Fermi velocity and degree of spin polarisation near the Fermi level of crystals of space group Pmmm

Using SIESTA with PBE, we calculated the Fermi velocity and degree of spin polarisation near the Fermi level for 7 crystals of space group Pmmm. The table shows what came out.

```
crystal,mean Fermi velocity (×10⁵ m/s),degree of spin polarisation (%)
Co2NiIr,2.4,32
Ni2PdPt,2.5,70
MnFeCoNi,2.6,58
FeCoPd2,2.7,73
MnCoNiPd,2.9,46
MnCoPd2,3.1,66
TiCoCu2,3.1,21
```

Of the crystals in the table, FeCoPd2 has the highest degree of spin polarisation near the Fermi level, at 73 %, and TiCoCu2 has the lowest degree of spin polarisation near the Fermi level, at 21 %. In this table the Fermi velocity and the degree of spin polarisation near the Fermi level are not related in any clear way. Averaged over the 4 crystals that contain palladium, the degree of spin polarisation near the Fermi level is 64 %. For the rest it is 37 %.